A table of change in volume per atom and distance to the site's neighbours for silicon-doped crystals

The table gives calculated change in volume per atom and distance to the site's neighbours for 12 silicon-doped crystals. The calculations were done in UPET 0.3.1 at the PET-OMat-S+D3(BJ) level.

```
crystal,crystal structure,defect,change in volume (%),mean distance to neighbours (Å)
Hf3N4,I-43d,"Si-doped, cell of 28 atoms",4.15,2.50
Ga2AsP,Pmn2_1,"Si-doped, cell of 32 atoms",0.61,2.36
Ga6As5P,P3m1,"Si-doped, cell of 36 atoms",-0.25,2.35
Ga8Se5S3,P3m1,"Si-doped, cell of 48 atoms",-0.49,2.38
Li2AlInSe4,I-4,"Si-doped, cell of 32 atoms",-0.50,2.30
Ge,P6_3/mmc,"Si-doped, cell of 32 atoms",-0.57,2.43
GaInS3,R3c,"Si-doped, cell of 40 atoms",-0.69,2.35
SbI3,R-3,"Si-doped, −0.5% biaxial strain in the (0001) plane, cell of 32 atoms",-0.76,2.87
MoSe2,P6_3/mmc,"Si-doped, cell of 24 atoms",-1.32,2.51
GaAl3N4,P-43m,"Si-doped, cell of 32 atoms",-1.36,1.78
Rb3As5O9,P31m,"Si-doped, cell of 34 atoms",-2.59,1.65
BiSbBr6,R3,"Si-doped, cell of 32 atoms",-2.97,2.44
```

The distance to the site's neighbours ranges from 1.65 Å for Si-doped Rb3As5O9 up to 2.87 Å for Si-doped SbI3. Comparing the change in volume per atom with the distance to the site's neighbours does not show a clear pattern for these crystals.